This table contains 12 point defects in crystals that contain zinc. Their substitution energy and maximum gap near the Fermi level were computed with PBE in Quantum ESPRESSO 7.5.

<table>
<tr><th>crystal</th><th>crystal structure</th><th>defect</th><th>substitution energy (eV)</th><th>max. gap near the Fermi level (eV)</th></tr>
<tr><td>Mg3ZnO4</td><td>Cmmm</td><td>Al-doped, cell of 32 atoms</td><td>-0.9</td><td>2.999</td></tr>
<tr><td>ZnBeO2</td><td>P3m1</td><td>Cd-doped, cell of 36 atoms</td><td>1.8</td><td>1.996</td></tr>
<tr><td>MgZn3O4</td><td>Amm2</td><td>Al-doped, cell of 32 atoms</td><td>-2.7</td><td>1.474</td></tr>
<tr><td>MgZnO2</td><td>P3m1</td><td>Ga-doped, cell of 32 atoms</td><td>0.1</td><td>1.332</td></tr>
<tr><td>Zn2GeSnO6</td><td>R3</td><td>Si-doped, cell of 40 atoms</td><td>-2.5</td><td>1.299</td></tr>
<tr><td>Mg2ZnS3</td><td>Immm</td><td>Ag-doped, cell of 30 atoms</td><td>1.6</td><td>1.115</td></tr>
<tr><td>ZnCdSnO4</td><td>Pmma</td><td>Ga-doped, cell of 28 atoms</td><td>1.4</td><td>0.755</td></tr>
<tr><td>Zn2Cd2SeS3</td><td>P3m1</td><td>Br-doped, cell of 32 atoms</td><td>0.9</td><td>0.544</td></tr>
<tr><td>Zn2CdO3</td><td>P3m1</td><td>La-doped, cell of 24 atoms</td><td>-4.4</td><td>0.408</td></tr>
<tr><td>ZnCr2O4</td><td>I4_1/amd</td><td>H-doped, cell of 28 atoms</td><td>4.5</td><td>0.386</td></tr>
<tr><td>ZnCd2SeS2</td><td>P3m1</td><td>In-doped, cell of 24 atoms</td><td>0.7</td><td>0.317</td></tr>
<tr><td>ZnCu2O4</td><td>I4_1/amd</td><td>Cd-doped, cell of 28 atoms</td><td>0.5</td><td>0.279</td></tr>
</table>

Values of maximum gap near the Fermi level extend from 0.279 eV, calculated for Cd-doped ZnCu2O4, up to 2.999 eV, calculated for Al-doped Mg3ZnO4. The maximum gap near the Fermi level and the substitution energy vary largely independently of each other in the table. For the 4 crystals that contain magnesium, the mean maximum gap near the Fermi level amounts to 1.730 eV. For all others it is 0.748 eV. The energies listed are for neutral defects, the atoms being exchanged with the pure elements.